**Distance to the site's neighbours and change in volume per atom in point defects in crystals that contain cadmium**

The table below lists the distance to the site's neighbours and change in volume per atom of 12 point defects in crystals that contain cadmium, all calculated with PBEsol in Quantum ESPRESSO.

| crystal | crystal structure | defect | mean distance to neighbours (Å) | change in volume (%) |
|---|---|---|---|---|
| CsCdF3 | cubic perovskite | Mg-doped, cell of 35 atoms | 2.05 | -3.191 |
| MgCd4Se4S | Imm2 | 25% As | 2.63 | -0.615 |
| Cd4Te2SeS | R3m | Ga-doped, cell of 32 atoms | 2.59 | -0.360 |
| ZnCdO2 | P3m1 | 16.7% Sn | 2.29 | 1.082 |
| CdHgTeS | Cm | 25% Ga, +1.5% biaxial strain in the (11-20) plane | 2.58 | -0.292 |
| CdCu2SnO4 | C2/m | 25% Zn | 1.88 | 2.329 |
| Cd3HgS4 | P-43m | Au-doped, cell of 32 atoms | 2.44 | -0.852 |
| CdPb4Se5 | I4/mmm | 25% Al | 2.84 | -6.222 |
| Cd2TeSe | R3m | 14.3% N | 2.17 | -4.393 |
| Zn3CdSe2S2 | P3m1 | 25% P | 2.41 | -1.882 |
| Cd2HgSeS2 | P3m1 | In-doped, cell of 24 atoms | 2.59 | 1.342 |
| Cr2CdS4 | spinel | 25% Pt | 2.42 | 0.294 |

In this table, the change in volume per atom and the distance to the site's neighbours show no clear relation to each other. The distance to the site's neighbours ranges from 1.88 Å for CdCu2SnO4 with 25% Zn up to 2.84 Å for CdPb4Se5 with 25% Al. The 7 crystals that contain sulfur have a mean distance to the site's neighbours of 2.52 Å, while the rest average 2.25 Å.